Calculated ionisation energy and minimum direct gap of films that contain zinc

For this report I calculated the ionisation energy and minimum direct gap of 15 films that contain zinc, using LDA in GPAW 26.7.0, and the results are gathered in the table below. All structures had first been relaxed with PBE, and these relaxed structures were then used for the calculations.

| crystal | crystal structure | film | ionisation energy (eV) | minimum direct gap (eV) |
|---|---|---|---|---|
| MgZnSe2(10-10) | P6_3mc | 3.6 Å | 6.26 | 2.42 |
| ZnBeO2(11-20) | P3m1 | 7.4 Å | 6.39 | 2.41 |
| ZnS(110) | zinc blende | 7.7 Å | 6.31 | 2.23 |
| MgZnSeS(11-20) | P3m1 | 12.1 Å | 6.24 | 2.13 |
| ZnCd2Te3(11-20) | P3m1 | 4.6 Å | 5.61 | 2.12 |
| ZnTe(11-20) | wurtzite | 6.5 Å | 5.71 | 2.07 |
| CdZnS2(11-20) | P3m1 | 6.0 Å | 6.35 | 2.03 |
| ZnSe(110) | zinc blende | 6.1 Å | 5.95 | 1.76 |
| Zn2CdSe2S(010) | Cm | 8.1 Å | 6.06 | 1.64 |
| ZnHg2SeS2(11-20) | P3m1 | 6.2 Å | 5.92 | 1.08 |
| ZnGeP2(110) | I-42d | 7.8 Å | 5.52 | 1.02 |
| MgZnO2(10-10) | R-3m | 5.3 Å | 5.26 | 0.92 |
| Zn2Hg3Te4Se(010) | Cm | 9.0 Å | 5.31 | 0.83 |
| HgZnTe2(11-20) | R3m | 11.3 Å | 5.30 | 0.73 |
| ZnBe3O4(010) | Amm2 | 6.8 Å | 4.76 | 0.43 |

Broadly speaking, the minimum direct gap and the ionisation energy rise together, though there are some exceptions. One exception concerns ZnCd2Te3(11-20) and Zn2CdSe2S(010). The minimum direct gap is larger for ZnCd2Te3(11-20) (2.12 eV) than for Zn2CdSe2S(010) (1.64 eV), while the ionisation energy of ZnCd2Te3(11-20), at 5.61 eV, is lower than that of Zn2CdSe2S(010), at 6.06 eV. The minimum direct gap is largest for MgZnSe2(10-10), at 2.42 eV, and smallest for ZnBe3O4(010), at 0.43 eV. Averaged over the 3 crystals that contain mercury, the minimum direct gap is 0.88 eV, compared with 1.76 eV for the rest.